## Calculated volume per atom, density and formation energy for crystals of space group Fmm2

We ran PBEsol calculations in VASP for 15 crystals of space group Fmm2, and the table gives their volume per atom, density and formation energy.

```
crystal        volume per atom (Å³)  density (g/cm³)  formation energy (eV/atom)
Hf3SnO8                       11.00            9.838                     -3.1477
CoNi12PdPt2                   11.33           11.538                     -0.0046
Al3Cu2Pt                      14.00            7.971                     -0.3319
ZrTa2MoSi2                    16.10           10.403                     -0.5720
Si2GePb2C3                    16.56            7.261                      0.7518
NiAg10PdSn4                   17.41           10.245                     -0.0707
Zr3MoSi2                      17.43            6.759                     -0.7019
HfSi3O8                       20.44            2.646                     -2.9784
Al4P2TeSe                     20.81            3.756                     -0.1426
MgZn3Se2S2                    21.62            4.249                     -0.8659
Ga6Cu2As3PTe4                 24.33            5.594                     -0.2686
Ga2In2As3P                    24.64            5.264                     -0.2440
Al2Ga2Bi3As                   29.32            6.337                     -0.0080
Al2In2Sb3As                   30.10            4.991                     -0.1301
Cs2SnI3Br3                    39.46            4.699                     -1.2635
```

CoNi12PdPt2 tops the table in density with 11.538 g/cm³, while HfSi3O8 comes last with 2.646 g/cm³. The volume per atom and the density tend to move in opposite directions: a larger volume per atom usually comes with a lower density.

The tendency does not hold for Al2Ga2Bi3As and HfSi3O8. The volume per atom of Al2Ga2Bi3As is larger, at 29.32 Å³ against 20.44 Å³, but its density is higher: 6.337 g/cm³ against 2.646 g/cm³. Although Al2Ga2Bi3As has the larger volume per atom, it is the denser of the two, because its mean atomic mass is 111.91 u compared with 32.56 u for HfSi3O8. A mean density of 4.871 g/cm³ holds for the 3 crystals that contain phosphorus, compared with 7.245 g/cm³ for the others.